We start with a table of 8 point defects in crystals that contain sulfur. Its columns show the outward shift of the neighbours, maximum gap near the Fermi level, maximum atomic spin moment and defect formation energy, each calculated with the unnamed plane-wave code at the r2SCAN+rVV10 level.

| crystal | crystal structure | defect | mean outward shift of neighbours (Å) | max. gap near the Fermi level (eV) | max. spin moment of an atom (μB) | defect formation energy (eV) |
|---|---|---|---|---|---|---|
| CdPbSeS | R3m | Pb vacancy, cell of 27 atoms | −0.299 | 1.7 | 0.000 | 2.7 |
| BaS2 | C2/c | Ba vacancy, cell of 23 atoms | −0.010 | 1.6 | 0.114 | 2.1 |
| SnS2 | CdI2 type | Sn vacancy, +1.6% biaxial strain in the (0001) plane, cell of 26 atoms | 0.021 | 0.8 | 0.358 | 4.9 |
| PbS | rock salt | S-on-Pb antisite, cell of 32 atoms | 0.032 | 0.2 | 0.444 | 1.6 |
| CaSO4 | Cmcm | Ca vacancy, cell of 47 atoms | 0.071 | 6.9 | 0.130 | 12.3 |
| GaInS3 | R3c | Ga vacancy, cell of 39 atoms | 0.074 | 1.1 | 0.208 | 5.0 |
| CrPS4 | C2/m | Cr vacancy, cell of 35 atoms | 0.083 | 0.9 | 2.702 | 5.1 |
| Cu2SO4 | Fddd | S-on-Cu antisite, cell of 28 atoms | 0.156 | 1.3 | 0.397 | 1.0 |

There is no clear link between the defect formation energy and the maximum gap near the Fermi level among these crystals. Of the crystals in the table, the Ca vacancy in CaSO4 has the highest defect formation energy, at 12.3 eV, and the S-on-Cu antisite in Cu2SO4 has the lowest, at 1.0 eV.

Each defect is neutral, and its energy is given for atoms exchanged with the pure elements.